Films that contain sulfur: computed band gap and ionisation energy

The band gap and ionisation energy given below were computed for 9 films that contain sulfur at the MS2 level, with VASP 6.6.1 used for all runs. Structural relaxation was done separately with PBE, and the relaxed structures were used as input.

```
crystal,crystal structure,film,band gap (eV),ionisation energy (eV)
Mg3Se2S(11-20),P3m1,8.3 Å,3.4,6.5
SiS2(110),I-42d,14.0 Å,2.8,7.0
Cd5Se2S3(11-20),R3m,6.4 Å,1.9,6.0
Cd3Se2S(110),–,"13 Å, S at the surface",1.4,5.9
NaScTeS(11-20),R3m,6.0 Å,1.3,4.8
Ge2TeS(010),Cm,4.0 Å,1.2,5.2
CdSbS2Cl(001),Pnma,12.8 Å,1.1,5.6
PbSnS2(10-10),R-3m,7.3 Å,0.9,5.1
Ge3TeSeS(010),Cm,10.0 Å,0.8,5.1
```

Where a crystal has a higher ionisation energy than another, its band gap is in most cases larger as well. A counterexample is given by CdSbS2Cl(001) and NaScTeS(11-20). Although CdSbS2Cl(001) has the higher ionisation energy (5.6 eV against 4.8 eV), a smaller band gap is obtained for it (1.1 eV against 1.3 eV). The largest band gap in the table is found for Mg3Se2S(11-20) (3.4 eV), and the smallest band gap for Ge3TeSeS(010) (0.8 eV).